**Calculated gap between filled and empty levels, outward shift of the neighbours and maximum shift of a host atom for tellurium vacancies**

The table below holds calculated values of gap between filled and empty levels, outward shift of the neighbours and maximum shift of a host atom for 8 tellurium vacancies. All of them come from LDA runs in CP2K.

| crystal | crystal structure | defect | gap between filled and empty levels (eV) | mean outward shift of neighbours (Å) | max. shift of a host atom (Å) |
|---|---|---|---|---|---|
| MoTe2 | P6_3/mmc | Te vacancy, −2% biaxial strain in the (0001) plane, cell of 23 atoms | 0.2 | -0.099 | 0.13 |
| Cd2TeSe | P-4m2 | Te vacancy, +2% biaxial strain in the (001) plane, cell of 31 atoms | 0.9 | -0.177 | 0.87 |
| ScGe2SbTe5 | P3m1 | Te vacancy (next to 3 Sb), cell of 35 atoms | 0.0 | -0.137 | 0.15 |
| GeTe | Cm | Te vacancy, −1.6% biaxial strain in the (10-10) plane, cell of 31 atoms | 0.2 | -0.136 | 0.64 |
| As2Te3 | C2/m | Te vacancy (site 1 of 3), cell of 29 atoms | 0.0 | 0.085 | 0.13 |
| Te | P3_221 | Te vacancy, cell of 26 atoms | 0.0 | -0.143 | 0.18 |
| GeSb4Te7 | P-3m1 | Te vacancy (site 2 of 4), cell of 35 atoms | 0.1 | -0.167 | 0.18 |
| ZnCdTe2 | P3m1 | Te vacancy (next to 1 Cd and 3 Zn), cell of 35 atoms | 0.7 | -0.228 | 1.83 |

The outward shift of the neighbours peaks at 0.085 Å for the Te vacancy in As2Te3 and bottoms out at -0.228 Å for the Te vacancy in ZnCdTe2. The maximum shift of a host atom and the outward shift of the neighbours largely move in opposite directions. The Te vacancy in GeTe breaks the pattern relative to the Te vacancy in Te. Its maximum shift of a host atom is larger (0.64 Å against 0.18 Å), and still its outward shift of the neighbours is larger (-0.136 Å against -0.143 Å).